**Point defects in crystals that contain germanium compared by gap between filled and empty levels and maximum atomic spin moment**

The table below lists 10 point defects in crystals that contain germanium with their gap between filled and empty levels and maximum atomic spin moment, all calculated with HSE06@PBE in GPAW. All calculations start from structures relaxed with LDA.

```json
[
  {"crystal": "SiGeO4", "crystal structure": "Pc", "defect": "B-doped, cell of 24 atoms", "gap between filled and empty levels (eV)": 1.07, "max. spin moment of an atom (μB)": 0.193},
  {"crystal": "Si9Ge3N16", "crystal structure": "P1", "defect": "N vacancy (site 8 of 16), cell of 27 atoms", "gap between filled and empty levels (eV)": 1.33, "max. spin moment of an atom (μB)": 0.163},
  {"crystal": "Tl4GeSnF12", "crystal structure": "P-3m1", "defect": "F vacancy (next to 1 Sn), cell of 35 atoms", "gap between filled and empty levels (eV)": 1.44, "max. spin moment of an atom (μB)": 0.260},
  {"crystal": "MgGeN2", "crystal structure": "Pna2_1", "defect": "12.5% C", "gap between filled and empty levels (eV)": 1.62, "max. spin moment of an atom (μB)": 0.222},
  {"crystal": "ZrGeO4", "crystal structure": "F222", "defect": "As-doped, +1.5% biaxial strain in the (110) plane, cell of 30 atoms", "gap between filled and empty levels (eV)": 1.79, "max. spin moment of an atom (μB)": 0.305},
  {"crystal": "Si2GeN4", "crystal structure": "P2_1/m", "defect": "C-doped, cell of 28 atoms", "gap between filled and empty levels (eV)": 2.02, "max. spin moment of an atom (μB)": 0.222},
  {"crystal": "Ge3N4", "crystal structure": "P6_3/m", "defect": "N interstitial, cell of 29 atoms", "gap between filled and empty levels (eV)": 2.11, "max. spin moment of an atom (μB)": 0.290},
  {"crystal": "GeO2", "crystal structure": "P3_221", "defect": "Ge vacancy, cell of 26 atoms", "gap between filled and empty levels (eV)": 2.28, "max. spin moment of an atom (μB)": 0.626},
  {"crystal": "Si5GeN8", "crystal structure": "Pm", "defect": "C-doped, cell of 42 atoms", "gap between filled and empty levels (eV)": 2.29, "max. spin moment of an atom (μB)": 0.225},
  {"crystal": "SiGeN2O", "crystal structure": "Cc", "defect": "N interstitial, cell of 31 atoms", "gap between filled and empty levels (eV)": 3.45, "max. spin moment of an atom (μB)": 0.326}
]
```

For the gap between filled and empty levels, the range runs from 1.07 eV for B-doped SiGeO4 up to 3.45 eV for the N interstitial in SiGeN2O. Broadly speaking, the crystals whose gap between filled and empty levels is larger are also the ones whose maximum atomic spin moment is larger. The trend does not hold for C-doped Si5GeN8 and As-doped ZrGeO4. The gap between filled and empty levels is 2.29 eV for C-doped Si5GeN8 and 1.79 eV for As-doped ZrGeO4, while the maximum atomic spin moment is 0.225 μB for C-doped Si5GeN8, which is smaller than the 0.305 μB of As-doped ZrGeO4. We see this again when comparing C-doped Si2GeN4 with the F vacancy in Tl4GeSnF12. The gap between filled and empty levels is 2.02 eV for C-doped Si2GeN4 and 1.44 eV for the F vacancy in Tl4GeSnF12, and the maximum atomic spin moment is 0.222 μB and 0.260 μB respectively, so C-doped Si2GeN4 combines the larger gap between filled and empty levels with the smaller maximum atomic spin moment of the two. For the Ge vacancy in GeO2 the gap between filled and empty levels is 2.28 eV and for C-doped Si5GeN8 it is 2.29 eV, which is nearly the same. The maximum atomic spin moments differ clearly, though, at 0.626 μB and 0.225 μB.